# Surface energy and mean nearest-neighbour distance of films with (10-10) faces

Each row of the table is one of 7 films with (10-10) faces. The columns hold surface energy and mean nearest-neighbour distance. These were obtained from calculations with EAM in LAMMPS 22 Jul 2025.

<table>
<tr><th>crystal</th><th>crystal structure</th><th>film</th><th>surface energy (J/m²)</th><th>mean nearest-neighbour distance (Å)</th></tr>
<tr><td>AlAg(10-10)</td><td>P-3m1</td><td>7.7 Å</td><td>0.97</td><td>2.812</td></tr>
<tr><td>Ru(10-10)</td><td>hcp</td><td>7.1 Å</td><td>2.93</td><td>2.649</td></tr>
<tr><td>NiAu(10-10)</td><td>R-3m</td><td>6.5 Å</td><td>1.27</td><td>2.531</td></tr>
<tr><td>ZrTi(10-10)</td><td>P-3m1</td><td>5.3 Å</td><td>1.34</td><td>2.936</td></tr>
<tr><td>W2Mo(10-10)</td><td>CdI2 type</td><td>7.7 Å</td><td>2.99</td><td>2.668</td></tr>
<tr><td>Pd(10-10)</td><td>P6_3/mmc</td><td>4.7 Å</td><td>1.24</td><td>2.616</td></tr>
<tr><td>Ag(10-10)</td><td>hcp</td><td>4.9 Å</td><td>0.65</td><td>2.830</td></tr>
</table>

The mean nearest-neighbour distance ranges from 2.531 Å for NiAu(10-10) to 2.936 Å for ZrTi(10-10). The surface energy does not follow the mean nearest-neighbour distance in any clear way here.